Calculated band gap, electron affinity, surface energy relative to the bulk and H2 and ionisation energy for films that contain silicon

Here we collect 6 films that contain silicon. For each, the band gap, electron affinity, surface energy relative to the bulk and H2 and ionisation energy were calculated with r2SCAN, using the unnamed plane-wave code.

```
crystal	crystal structure	film	band gap (eV)	electron affinity (eV)	surface energy against bulk and H2 (J/m²)	ionisation energy (eV)
Si3Sn(010)	Fmm2	4.8 Å, H-capped	1.3	3.842	0.32	5.140
SiSn(010)	Cm	8.4 Å, H-capped	1.2	3.506	0.21	4.702
SiGe3Sn2(11-20)	P3m1	6.3 Å, H-capped	1.5	3.335	0.28	4.796
Si5C(100)	I-4m2	3.6 Å, H-capped	1.2	3.323	-0.19	4.490
SiGe(11-20)	P3m1	6.0 Å, H-capped	1.8	3.083	0.21	4.837
Si2Sn(100)	Imma	8.1 Å, H-capped	0.9	3.698	0.12	4.622
```

Among these crystals, Si3Sn(010) has the highest ionisation energy, at 5.140 eV, and Si5C(100) the lowest ionisation energy, at 4.490 eV. Crystals with a higher surface energy relative to the bulk and H2 mostly have a higher ionisation energy as well, although this is a tendency rather than a strict rule. Compare SiGe3Sn2(11-20) with SiGe(11-20). Although the surface energy relative to the bulk and H2 of SiGe3Sn2(11-20) (0.28 J/m²) is higher than that of SiGe(11-20) (0.21 J/m²), the ionisation energy of SiGe3Sn2(11-20) (4.796 eV) is lower than that of SiGe(11-20) (4.837 eV).